For 12 films with (0001) faces, the mean nearest-neighbour distance, density of states near the Fermi level and surface energy were calculated with PBE, using VASP 6.6.1, and are collected in the table that follows.

```
crystal      crystal structure    film  mean nearest-neighbour distance (Å)  DOS within 0.2 eV of the Fermi level (states/eV per atom)  surface energy (J/m²)
Zn(0001)                   hcp   4.9 Å                               2.6325                                                      0.293                    0.4
NbC(0001)             P6_3/mmc   4.4 Å                               2.1492                                                      0.487                    1.9
In(0001)              P6_3/mmc  13.8 Å                               3.3638                                                      0.586                    0.3
Co(0001)                   hcp  14.1 Å                               2.4437                                                      0.907                    2.1
NbMo2(0001)          CdI2 type   8.4 Å                               2.6153                                                      0.985                    3.1
Hf(0001)                   hcp  17.7 Å                               3.0474                                                      1.057                    1.7
Fe3Re(0001)           P6_3/mmc   8.1 Å                               2.4641                                                      1.181                    2.8
Rh3W(0001)            P6_3/mmc   6.6 Å                               2.6360                                                      1.427                    2.4
Sc3Cd(0001)           P6_3/mmc  15.6 Å                               3.1429                                                      1.709                    1.2
Zr(0001)                   hcp   7.8 Å                               3.1116                                                      1.765                    1.6
Pt2Rh(0001)          CdI2 type  20.4 Å                               2.7413                                                      1.950                    1.3
Ni(0001)                   hcp  10.2 Å                               2.4710                                                      2.066                    1.8
```

- The surface energy and the mean nearest-neighbour distance tend to move in opposite directions: where the surface energy is higher, the mean nearest-neighbour distance is mostly smaller.
- Consider, as a counterexample, NbMo2(0001) and NbC(0001). The surface energy is 3.1 J/m² for NbMo2(0001) and 1.9 J/m² for NbC(0001), whereas the mean nearest-neighbour distance is 2.6153 Å and 2.1492 Å, so the mean nearest-neighbour distance of NbMo2(0001) is larger despite its higher surface energy.
- Of the crystals in the table, In(0001) has the largest mean nearest-neighbour distance, at 3.3638 Å, and NbC(0001) the smallest, at 2.1492 Å.